Calculated densities of states near the Fermi level for crystals of space group P3m1

For 11 crystals of space group P3m1 I have put together the densities of states near the Fermi level below. None of these numbers are measured. They come from LDA calculations run in SIESTA 5.4.2. The crystal structures themselves had been relaxed beforehand with a different method, PBE. The mean atomic mass column did not need any calculation, since it comes straight from the chemical formula.

```
crystal,DOS within 0.2 eV of the Fermi level (states/eV per atom),mean atomic mass (u)
GaInBAs3,0.044,70.0
Al3CuPt,0.203,67.9
InAuTe2,0.228,141.7
NbSiC2,0.248,36.3
TaSi4C5,0.279,35.3
TaNbC,0.310,95.3
InAgAu3,0.326,162.7
Zn3CuAg,0.341,73.5
Hf2NbMoN4,0.476,75.2
MgCd2CuO4,0.503,47.1
NiCuRu,1.200,74.4
```

The density of states near the Fermi level ranges from 0.044 states/eV per atom for GaInBAs3 up to 1.200 states/eV per atom for NiCuRu. I could not find any clear connection between the mean atomic mass and the density of states near the Fermi level in these crystals.